Calculations with revPBE in ABINIT yield the band gaps for 14 crystals that contain aluminium. These values make up the table. The structures used here come from an earlier relaxation with PBE. The formula alone fixes the mean atomic mass listed in the table. Measured band gaps are usually larger than those calculated with revPBE.

```
crystal	structure	mean atomic mass (u)	band gap (eV)
Al3InSb4	P-43m	85.4	0.84
Al3InSb2As2	Cmm2	73.6	0.50
AlGa2As3	P3m1	65.2	0.60
NbAlCo2	P4/mmm	59.4	0.00
TaAlO4	I4_1md	45.3	2.74
AlGa2P3	P3m1	43.2	1.71
InAlN2	P3m1	42.5	0.71
Sc2AlIn2N5	I4mm	41.7	0.33
Al2GaAsN2	P3m1	37.8	0.00
YAlN2	P3m1	36.0	2.00
Al5AsP4	I-4	33.4	1.65
AlP	zinc blende	29.0	1.69
AlN	P6_3/mmc	20.5	3.33
AlN	WC type	20.5	0.18
```

The mean atomic mass and the band gap show no clear relation in this table.